Lattice parameter a, Fermi velocity and density across crystals of space group R-3m

Below are rev-vdW-DF2 values of lattice parameter a, Fermi velocity and density for 10 crystals of space group R-3m, obtained with VASP 6.6.1.

| crystal | a (Å) | mean Fermi velocity (×10⁵ m/s) | density (g/cm³) |
|---|---|---|---|
| CuO2 | 2.94 | 2.2 | 5.3 |
| VS2 | 3.16 | 3.1 | 3.7 |
| TiS2 | 3.39 | 3.0 | 3.0 |
| Sc2GeS | 3.75 | 4.3 | 4.2 |
| CoI2 | 3.84 | 2.8 | 6.5 |
| Sc2GeSe | 3.85 | 5.1 | 4.9 |
| HfTe2 | 3.93 | 4.9 | 7.8 |
| Sc2GeTe | 3.99 | 5.7 | 5.2 |
| Cd2TeSe | 4.14 | 4.5 | 7.0 |
| SnTe2 | 4.19 | 5.4 | 6.6 |

Extremes of Fermi velocity: Sc2GeTe at 5.7 ×10⁵ m/s and CuO2 at 2.2 ×10⁵ m/s. Lattice parameter a and Fermi velocity tend to increase together across the table. Counter to this, the Fermi velocity of CoI2 (2.8 ×10⁵ m/s) is lower than that of VS2 (3.1 ×10⁵ m/s), although CoI2 has the larger lattice parameter a (3.84 Å against 3.16 Å). The mean Fermi velocity is 5.1 ×10⁵ m/s for the 4 crystals that contain tellurium and 3.4 ×10⁵ m/s for all others.